## Surface energy, mean nearest-neighbour distance and work function for films with (111) faces: calculated values

The table below gives the surface energy, mean nearest-neighbour distance and work function of 11 films with (111) faces, as calculated with PBEsol in VASP.

```
crystal,crystal structure,film,surface energy (J/m²),mean nearest-neighbour distance (Å),work function (eV)
MgZr3(111),Cu3Au type,7.7 Å,1.679,3.0329,4.1
InPt3(111),Cu3Au type,6.9 Å,1.546,2.7752,5.1
HfIr3(111),Cu3Au type,9.1 Å,2.814,2.7148,4.9
PdSb2(111),Pa-3,7.5 Å,1.025,2.7095,4.3
Ta(111),bcc,4.7 Å,3.007,2.5885,3.8
PtRu3(111),Cu3Au type,4.4 Å,2.455,2.5573,5.3
TaCo3(111),Cu3Au type,8.3 Å,3.088,2.4734,5.0
NiCu3(111),Cu3Au type,8.2 Å,1.803,2.4693,5.0
Ni3Sn(111),Cu3Au type,4.2 Å,1.606,2.4664,4.7
GaNi3(111),Cu3Au type,8.1 Å,1.920,2.4528,4.9
Fe3Ni(111),Cu3Au type,6.0 Å,2.554,2.4512,5.1
```

No clear relation between the mean nearest-neighbour distance and the surface energy can be seen in this table. The surface energy ranges from 1.025 J/m² for PdSb2(111) to 3.088 J/m² for TaCo3(111).